**Table of work function and density of states near the Fermi level for films that contain titanium**

The values in this table are work function and density of states near the Fermi level for 10 films that contain titanium, calculated in Quantum ESPRESSO 7.5 at the PBE level. Before these calculations, the structures had been relaxed with a different method, PBEsol.

| crystal | crystal structure | film | work function (eV) | DOS within 0.2 eV of the Fermi level (states/eV per atom) |
|---|---|---|---|---|
| TiPd3(111) | Cu3Au type | 6.7 Å | 4.9 | 0.47 |
| TiNbO4(100) | Cmmm | 16.6 Å | 4.7 | 0.50 |
| TiSi2(010) | Fddd | 10.2 Å | 4.6 | 0.57 |
| HfTiSi4(010) | Amm2 | 7.2 Å | 4.5 | 0.66 |
| TiTaCo2Si2(100) | Pmn2_1 | 3.6 Å | 4.5 | 0.94 |
| TiTaSi4(010) | P2/c | 8.6 Å | 4.1 | 0.67 |
| TiSiGe(001) | C2/c | 6.5 Å | 3.9 | 0.96 |
| Ti2N(001) | I4_1/amd | 11.0 Å | 3.5 | 0.60 |
| Ti7C2N5(100) | C2/m | 9.4 Å | 3.0 | 0.34 |
| TiN(001) | rock salt | 10.5 Å | 2.9 | 0.42 |

In this table there is no clear relation between the density of states near the Fermi level and the work function. The mean density of states near the Fermi level is 0.76 states/eV per atom for the 5 crystals that contain silicon and 0.47 states/eV per atom for all the others.